This table summarizes calculated values of effective electron mass and mean nearest-neighbour distance for 13 crystals that contain sulfur. Each value comes from LDA, as implemented in SIESTA.

<table>
<tr><th>crystal</th><th>structure</th><th>electron mass (mₑ)</th><th>mean nearest-neighbour distance (Å)</th></tr>
<tr><td>CdPbS2</td><td>R-3m</td><td>0.2</td><td>2.755</td></tr>
<tr><td>WMoSe2S2</td><td>P-6m2</td><td>0.6</td><td>2.459</td></tr>
<tr><td>RbHf2AlSO5</td><td>Pmmm</td><td>0.5</td><td>2.080</td></tr>
<tr><td>Na3AsS3</td><td>R3c</td><td>0.9</td><td>2.510</td></tr>
<tr><td>MgPb2S3</td><td>Pmn2_1</td><td>0.2</td><td>2.674</td></tr>
<tr><td>MgS</td><td>rock salt</td><td>0.3</td><td>2.576</td></tr>
<tr><td>Ag8S3O</td><td>F-43m</td><td>0.4</td><td>2.183</td></tr>
<tr><td>K2BaS2</td><td>P-3m1</td><td>0.3</td><td>3.039</td></tr>
<tr><td>ZnS</td><td>R3m</td><td>0.2</td><td>2.309</td></tr>
<tr><td>MgS</td><td>Cmcm</td><td>0.5</td><td>2.534</td></tr>
<tr><td>Zn2Cd4SeS5</td><td>P3m1</td><td>0.1</td><td>2.424</td></tr>
<tr><td>Al2CuAsS2</td><td>I-4m2</td><td>0.3</td><td>2.301</td></tr>
<tr><td>Zn2SeS</td><td>Cm</td><td>0.1</td><td>2.344</td></tr>
</table>

Of all entries, K2BaS2 shows the largest mean nearest-neighbour distance and RbHf2AlSO5 the smallest. Knowing the effective electron mass of a crystal in this set says little about its mean nearest-neighbour distance.